For 7 films with (100) faces, the table gives the density of states near the Fermi level and work function as calculated with LDA in CP2K 2026.2. Relaxation of the crystal structures had been done with r2SCAN before the present calculations.

| crystal | crystal structure | film | DOS within 0.2 eV of the Fermi level (states/eV per atom) | work function (eV) |
|---|---|---|---|---|
| VNi2(100) | Immm | 6.2 Å | 1.2 | 4.60 |
| KNi2Se2(100) | I4/mmm | 3.9 Å | 0.8 | 4.46 |
| CrAl(100) | P4/nmm | 11.9 Å | 0.7 | 4.17 |
| Cu2SnTe3(100) | Imm2 | 8.6 Å | 0.6 | 5.19 |
| Mo2SiC(100) | Pmn2_1 | 6.0 Å | 0.5 | 4.82 |
| CoNiSi4(100) | Pmmn | 3.8 Å | 0.4 | 4.81 |
| Ti3CN2(100) | C2/m | 13.5 Å | 0.4 | 3.88 |

Averaged over the 3 crystals that contain nickel, the density of states near the Fermi level is 0.8 states/eV per atom. Over the remaining crystals it is 0.6 states/eV per atom. Knowing the density of states near the Fermi level of a crystal here says little about its work function.